**Poisson's ratio, shear modulus and Debye temperature of crystals that contain hafnium**

Listed below are 13 crystals that contain hafnium together with their Poisson's ratio, shear modulus and Debye temperature. The values come from SevenNet-0 calculations performed in SevenNet 0.13.0. Of the quantities listed, the mean atomic mass is the one determined by the formula and not by the calculations.

```
crystal       structure  Poisson's ratio  shear modulus (GPa)  mean atomic mass (u)  elastic Debye temperature (K)
HfTi2CN2           Imm2           0.2800                136.3                  52.4                            615
ZrHfTi2N4          P4mm           0.3261                118.1                  52.7                            577
ZrHf2TiN4           R3m           0.3331                102.1                  69.0                            472
HfGeO4          P-42_1m           0.2831                100.2                  52.5                            532
ZrHf3N4           Pm-3m           0.3423                 97.1                  85.3                            418
BaSrHfTiO6        F-43m           0.2602                 94.5                  54.7                            521
ZrHf2NbN4          P2/m           0.3598                 87.4                  74.6                            424
Ba4HfSn3O12       Im-3m           0.2506                 85.3                  63.8                            464
HfTiTaNbN4         P2/m           0.3632                 84.0                  69.5                            425
HfTi2TaO8          C2/m           0.3229                 81.4                  48.6                            504
HfGeSn2O8            Cm           0.3567                 47.8                  51.4                            387
Hf3Co4Ni2Si6       F222           0.3761                 47.4                  70.5                            330
HfTiSe4              Pc           0.3440                 22.2                  90.4                            217
```

The shear moduli and Debye temperatures broadly follow each other: where the shear modulus is higher, the Debye temperature is mostly higher too. A case that does not fit is the comparison of ZrHf3N4 (shear modulus 97.1 GPa, Debye temperature 418 K) with HfTi2TaO8 (shear modulus 81.4 GPa, Debye temperature 504 K), where the higher shear modulus is accompanied by a lower Debye temperature. The Debye temperature is highest for HfTi2CN2 and lowest for HfTiSe4, with values of 615 K and 217 K respectively.

Not every crystal considered here is necessarily one that can be made, and calculations of this kind do not settle the question. Some exist only on paper.